Here we look at 6 crystals of space group Immm. Their band gaps, as listed below, are results of calculations with LDA, performed in GPAW. These calculations start from crystal structures that had been relaxed with PBEsol. Only the mean atomic mass is not a calculated quantity here, as it follows from the formula.

```
crystal    band gap (eV)  mean atomic mass (u)
SiGe3O8              2.0                  31.2
CoP4                 0.0                  36.6
HfTi4N5              0.0                  44.0
TaNbRu2O8            0.0                  50.3
Hf2GeSnO8            1.7                  56.4
Hf2SN2               1.9                  83.4
```

We find no clear connection between band gap and mean atomic mass among these crystals.